## Films that contain cobalt, density of states near the Fermi level, surface energy and net spin moment per atom

The table gives density of states near the Fermi level, surface energy and net spin moment per atom for 17 films that contain cobalt, calculated with PBE in SIESTA.

| crystal | crystal structure | film | DOS within 0.2 eV of the Fermi level (states/eV per atom) | surface energy (J/m²) | net moment per atom (μB) |
|---|---|---|---|---|---|
| MnFe2Co2(001) | C2/m | 4.5 Å | 1.11 | 3.0 | 2.3 |
| Fe2Co3(001) | I4/mmm | 21.2 Å | 0.67 | 2.8 | 2.1 |
| CoIr(10-10) | NiAs type | 6.9 Å | 1.54 | 2.7 | 1.0 |
| FeCoNi(11-20) | P3m1 | 8.0 Å | 0.93 | 2.5 | 1.7 |
| FeCo(11-20) | WC type | 5.0 Å | 1.08 | 2.4 | 2.3 |
| Fe2CoNi(110) | P4/mmm | 8.1 Å | 0.74 | 2.3 | 2.0 |
| Co2Pd(10-10) | CdI2 type | 11.4 Å | 1.07 | 2.1 | 1.3 |
| FeCo2Si(110) | Heusler | 7.9 Å | 0.55 | 2.1 | 1.3 |
| MnCo2Pd(110) | P4mm | 5.8 Å | 0.94 | 2.1 | 2.0 |
| AlCoNi(11-20) | P3m1 | 5.2 Å | 1.13 | 2.0 | 0.5 |
| Co2Cu(001) | P2/m | 12.3 Å | 1.07 | 2.0 | 1.1 |
| TiAl2CoPt2(010) | Amm2 | 5.8 Å | 0.76 | 1.9 | 0.1 |
| CoPd(10-10) | R-3m | 5.4 Å | 1.19 | 1.8 | 1.1 |
| Zn2CoAu(110) | P4/mmm | 6.6 Å | 0.95 | 1.5 | 0.3 |
| CaCo2As2(101) | I4/mmm | 11.2 Å | 0.73 | 1.1 | 0.1 |
| SrCo2SeC(100) | I4mm | 5.4 Å | 0.65 | 1.0 | 0.1 |
| CoSbO4(100) | I-4m2 | 7.8 Å | 0.41 | 0.7 | 0.2 |

Averaged over the 6 crystals that contain iron, the net spin moment per atom is 1.9 μB, against 0.7 μB for the rest. As a rule, though not in every case, the crystals with a larger net spin moment per atom also have a higher surface energy. The tendency fails for MnCo2Pd(110) and CoIr(10-10): net spin moment per atom 2.0 μB against 1.0 μB, surface energy 2.1 J/m² against 2.7 J/m². The crystal with the larger net spin moment per atom, MnCo2Pd(110), has the lower surface energy. The tendency likewise fails for CoPd(10-10) against AlCoNi(11-20): a larger net spin moment per atom (1.1 μB against 0.5 μB) goes with a lower surface energy (1.8 J/m² against 2.0 J/m²).